Each row is one of 12 films that contain strontium, with its density of states near the Fermi level, band gap and mean nearest-neighbour distance as calculated with PBE in Quantum ESPRESSO.

| crystal | crystal structure | film | DOS within 0.2 eV of the Fermi level (states/eV per atom) | band gap (eV) | mean nearest-neighbour distance (Å) |
|---|---|---|---|---|---|
| SrHfRu2Ge2(100) | Pmn2_1 | 6.6 Å | 0.52 | 0.00 | 2.571 |
| Sr2Ca3N10(100) | – | 9 Å, Sr at the surface | 0.63 | 0.00 | 1.620 |
| SrLaBi(100) | I4/mmm | 9.8 Å | 1.10 | 0.00 | 3.363 |
| SrHg(110) | CsCl type | 8.5 Å | 0.91 | 0.00 | 3.414 |
| SrZrAl2Ge2(010) | Imm2 | 6.4 Å | 0.72 | 0.00 | 2.661 |
| SrNi2Ge2(100) | I4/mmm | 4.2 Å | 0.61 | 0.00 | 2.456 |
| Sr2Pb3(100) | P4/mbm | 12.6 Å | 0.59 | 0.00 | 3.272 |
| SrCu2O3(100) | Cmmm | 6.0 Å | 0.65 | 0.00 | 2.024 |
| Sr4Ca6N5(11-20) | – | 9 Å, Sr at the surface | 0.39 | 0.00 | 2.330 |
| K2Ba3Sr3(11-20) | R3m | 7.1 Å | 1.53 | 0.00 | 4.251 |
| Sr2CuO3(100) | Immm | 5.3 Å | 0.38 | 0.00 | 2.081 |
| SrHfZn2(110) | P4/mmm | 7.4 Å | 0.86 | 0.00 | 2.926 |

As a rough rule in this table, a higher density of states near the Fermi level goes along with a larger mean nearest-neighbour distance, with some exceptions. Take SrCu2O3(100) and SrHfRu2Ge2(100), though. The density of states near the Fermi level of SrCu2O3(100) is higher, 0.65 states/eV per atom to 0.52 states/eV per atom, but its mean nearest-neighbour distance, at 2.024 Å, is smaller than the 2.571 Å of SrHfRu2Ge2(100). Nothing in the table has a mean nearest-neighbour distance above that of K2Ba3Sr3(11-20), 4.251 Å, or below that of Sr2Ca3N10(100), 1.620 Å.